### The band gap and lattice parameter c of crystals with the wurtzite structure

This table gives the band gap and lattice parameter c of 6 crystals with the wurtzite structure. The figures were calculated, using revPBE+D3(BJ) within SIESTA 5.4.2.

```
crystal  band gap (eV)   c (Å)
BeO               7.62  4.3644
AlN               4.50  4.9600
ZnS               2.62  6.2575
CdS               1.51  6.7354
CdTe              0.99  7.5326
CdSe              0.90  7.0608
```

The largest lattice parameter c in the table belongs to CdTe, at 7.5326 Å, and the smallest to BeO, at 4.3644 Å. The lattice parameter c and the band gap tend to move in opposite directions: a larger lattice parameter c mostly goes with a smaller band gap.

The trend does not hold for CdTe and CdSe. Although the lattice parameter c of CdTe is larger (7.5326 Å against 7.0608 Å), its band gap of 0.99 eV is larger than the 0.90 eV of CdSe. The mean lattice parameter c is 7.1096 Å among the 3 crystals that contain cadmium and 5.1940 Å among those that do not. Down the group, the lattice parameter c climbs steadily: CdS 6.7354 Å, CdSe 7.0608 Å, CdTe 7.5326 Å.